Calculated work function and density of states near the Fermi level of films with (0001) faces

The following entries cover 10 films with (0001) faces. Their work function and density of states near the Fermi level are calculated values, obtained with rSCAN in GPAW. Structural relaxation had been carried out earlier with PBEsol.

```
crystal	crystal structure	film	work function (eV)	DOS within 0.2 eV of the Fermi level (states/eV per atom)
Au(0001)	hcp	12.0 Å	5.3	0.298
Rh(0001)	hcp	15.2 Å	5.3	1.719
Co(0001)	P6_3/mmc	13.9 Å	5.1	0.711
PtRh2Si2(0001)	–	10 Å, Pt at the surface	4.9	0.260
Ag(0001)	P6_3/mmc	16.3 Å	4.6	0.276
Pt2Si3(0001)	P6_3/mmc	18.0 Å	4.4	0.284
NbGe2(0001)	P6_222	11.3 Å	4.3	0.719
MgAl2(0001)	CdI2 type	21.5 Å	4.1	0.412
In(0001)	P6_3/mmc	19.0 Å	4.0	0.461
Sc(0001)	hcp	7.6 Å	3.8	2.372
```

Sorting the crystals by density of states near the Fermi level leaves the work function without any clear pattern. In this table the highest density of states near the Fermi level belongs to Sc(0001) (2.372 states/eV per atom) and the lowest to PtRh2Si2(0001) (0.260 states/eV per atom).